Calculations with PBEsol, performed in Quantum ESPRESSO 7.5, provide the mean nearest-neighbour distance and electron affinity of the 10 films that contain antimony shown below.

| crystal | crystal structure | film | mean nearest-neighbour distance (Å) | electron affinity (eV) |
|---|---|---|---|---|
| Rb3Sb(0001) | P6_3/mmc | 16.7 Å | 3.671 | 1.9 |
| AlIn2Sb3(11-20) | P3m1 | 9.1 Å | 2.732 | 4.0 |
| Ge2Sb2Te5(010) | Cm | 12.0 Å | 2.790 | 4.2 |
| Ba2AgSb(110) | Heusler | 11.6 Å | 3.436 | 2.7 |
| Sr4Sb2O(100) | I4/mmm | 9.9 Å | 2.814 | 2.4 |
| Al2InSbAs2(100) | Imm2 | 8.4 Å | 2.510 | 4.1 |
| BaTaSbO6(11-20) | P312 | 8.1 Å | 2.006 | 4.9 |
| SrCd2Sb2(10-11) | – | 7 Å, Sr at the surface | 2.932 | 3.5 |
| Li2NbSbO6(11-20) | R-3 | 7.7 Å | 1.911 | 5.0 |
| KSbO2(001) | C2/c | 11.5 Å | 2.146 | 2.6 |

- Among these crystals, Rb3Sb(0001) shows the largest mean nearest-neighbour distance (3.671 Å), while Li2NbSbO6(11-20) shows the smallest (1.911 Å).
- Across the table, the mean nearest-neighbour distance is usually smaller where the electron affinity is larger.
- Against this tendency, the mean nearest-neighbour distance of Ge2Sb2Te5(010) is larger than that of KSbO2(001), 2.790 Å as opposed to 2.146 Å, even though Ge2Sb2Te5(010) has the larger electron affinity of the two (4.2 eV as opposed to 2.6 eV).